This table covers 6 crystals that contain tantalum. The columns give shear modulus, mean nearest-neighbour distance, Fermi velocity and density of states near the Fermi level, calculated with revPBE using SIESTA.

| crystal | shear modulus (GPa) | mean nearest-neighbour distance (Å) | mean Fermi velocity (×10⁵ m/s) | DOS within 0.2 eV of the Fermi level (states/eV per atom) |
|---|---|---|---|---|
| TiTaC2 (P4/mmm) | 215.2 | 2.21 | 6.9 | 0.30 |
| TaC (NiAs type) | 176.5 | 2.29 | 4.8 | 0.41 |
| TaC (WC type) | 135.2 | 2.28 | 3.6 | 0.85 |
| TaC (zinc blende) | 78.6 | 2.10 | 6.9 | 0.36 |
| TaNb (Cmmm) | 49.7 | 2.88 | 5.2 | 1.45 |
| TaNb (CsCl type) | 49.4 | 2.88 | 5.2 | 1.52 |

As a tendency, a higher shear modulus goes with a lower density of states near the Fermi level. One exception involves TaC (NiAs type) and TaC (zinc blende). Of the two, TaC (NiAs type) has the higher shear modulus, 176.5 GPa to 78.6 GPa. Its density of states near the Fermi level, at 0.41 states/eV per atom, is higher than the 0.36 states/eV per atom of TaC (zinc blende). Of all entries, TiTaC2 has the highest shear modulus (215.2 GPa). TaNb (CsCl type) has the lowest (49.4 GPa).